### Calculated density of states near the Fermi level and Fermi velocity of crystals of space group P4/mmm

The 7 crystals of space group P4/mmm in the table were treated with r2SCAN+SOC in the unnamed code, and their density of states near the Fermi level and Fermi velocity are given as calculated. The calculations rest on structures relaxed earlier with PBE. The mean atomic mass requires no calculation, since the formula alone fixes it.

```
crystal,DOS within 0.2 eV of the Fermi level (states/eV per atom),mean atomic mass (u),mean Fermi velocity (×10⁵ m/s)
PtRh,1.6,149.0,3.80
HfTi3,1.6,80.5,2.84
In2CN,0.5,63.9,5.02
Sc2CN,0.4,29.0,5.34
Ti2CN,0.3,30.4,6.23
Zr2CN,0.2,52.1,8.54
Hf2CN,0.2,95.7,9.48
```

The Fermi velocity broadly decreases as the density of states near the Fermi level increases across the table. The Fermi velocity increases steadily down the group in Ti2CN 6.23 ×10⁵ m/s, Zr2CN 8.54 ×10⁵ m/s, Hf2CN 9.48 ×10⁵ m/s.